## Crystals that contain oxygen: computed net spin moment per atom and formation energy

The table below lists net spin moment per atom and formation energy for 13 crystals that contain oxygen, all calculated with PBE+U in VASP.

```
crystal            net moment per atom (μB)  formation energy (eV/atom)
SrCa3Mn2O8 (P4mm)                     0.000                       −2.73
BaLi2V2O7 (Cmcm)                      0.000                       −2.52
Li5VO5 (C2/c)                         0.000                       −2.36
V3AgO8 (P2_1/m)                       0.000                       −2.08
ZnCrRhO4 (P4_322)                     0.000                       −1.81
Na3MnO3 (P2_1/c)                      0.000                       −1.78
V2In3Co3O14 (Cm)                      0.182                       −1.69
K5FeCo2O6 (I-42d)                     0.071                       −1.54
Mn3Ni2O7 (Cmcm)                       1.313                       −1.45
NiAg2GeO4 (Pc)                        0.250                       −1.17
VAg3IrO5 (P1)                         0.011                       −1.11
MnCu5O4 (Aea2)                        0.415                       −0.82
Tl3Ni2O4 (Fddd)                       0.026                       −0.77
```

Averaged over the 3 crystals that contain nickel, the net spin moment per atom is 0.530 μB. The others average 0.068 μB. Sorting by formation energy mostly sorts by net spin moment per atom as well: crystals with a higher formation energy generally show a larger net spin moment per atom. Compare Tl3Ni2O4 with Mn3Ni2O7: Tl3Ni2O4 has the higher formation energy, −0.77 eV/atom against −1.45 eV/atom, and still its net spin moment per atom is smaller, 0.026 μB against 1.313 μB.